**Product of resistivity and mean free path and c-axis Drude plasma energy calculated for elemental crystals**

Here the product of resistivity and mean free path and c-axis Drude plasma energy of 7 elemental crystals are shown. Each value was calculated in Quantum ESPRESSO, with PBE as the method.

\begin{tabular}{lrrr}
\hline
crystal & structure & resistivity × mean free path (×10⁻¹⁶ Ω m²) & c-axis Drude plasma energy (eV) \\
\hline
Al & P6/mmm & 4.95 & 11.91 \\
Zn & hcp & 9.36 & 10.11 \\
Sn & I4\_1/amd & 8.39 & 8.18 \\
Mg & hcp & 9.34 & 8.13 \\
Y & hcp & 10.38 & 4.99 \\
La & P6\_3/mmc & 11.45 & 4.18 \\
Ti & P6/mmm & 16.31 & 2.98 \\
\hline
\end{tabular}

A larger product of resistivity and mean free path mostly goes with a lower c-axis Drude plasma energy in this table, but not in every case. Not all crystals follow the trend, as Zn and Sn show. The product of resistivity and mean free path is larger for Zn (9.36 ×10⁻¹⁶ Ω m² versus 8.39 ×10⁻¹⁶ Ω m²), but the c-axis Drude plasma energy of Zn, 10.11 eV, is higher than that of Sn, 8.18 eV.